The table lists the density of states near the Fermi level and work function of 15 films with (10-10) faces. All values were calculated with LDA in VASP 6.6.1. The structures come from an earlier relaxation with PBEsol.

| crystal | crystal structure | film | DOS within 0.2 eV of the Fermi level (states/eV per atom) | work function (eV) |
|---|---|---|---|---|
| Ta2NbC3(10-10) | P-3m1 | 10.9 Å | 0.430 | 4.47 |
| MnSe(10-10) | NiAs type | 6.5 Å | 0.800 | 4.98 |
| AuPt(10-10) | R-3m | 6.5 Å | 1.005 | 5.92 |
| NiTe(10-10) | – | 10 Å, Te at the surface | 0.582 | 4.87 |
| Nb2C(10-10) | CdI2 type | 5.4 Å | 1.065 | 3.68 |
| Pd(10-10) | – | 9 Å, Pd at the surface | 1.673 | 5.59 |
| MnFeTe2(10-10) | P-3m1 | 7.0 Å | 0.851 | 4.76 |
| TiCrSb2(10-10) | P-3m1 | 14.0 Å | 0.641 | 4.92 |
| PtTe2(10-10) | CdI2 type | 10.5 Å | 0.350 | 5.08 |
| PdSe(10-10) | NiAs type | 6.6 Å | 0.497 | 5.47 |
| Pt2SnPb(10-10) | – | 7 Å, Pb at the surface | 0.458 | 4.21 |
| Ta3Mo9As4N8(10-10) | – | 7 Å, As at the surface | 0.644 | 5.27 |
| Co2NiSi6(10-10) | P-3m1 | 9.8 Å | 0.381 | 5.19 |
| La(10-10) | hcp | 12.7 Å | 1.886 | 3.22 |
| Ti2Cr2Sb3As(10-10) | – | 14 Å, As at the surface | 0.661 | 4.84 |

Among these crystals, AuPt(10-10) has the largest work function (5.92 eV) and La(10-10) the smallest work function (3.22 eV). The density of states near the Fermi level does not follow the work function in any consistent way here.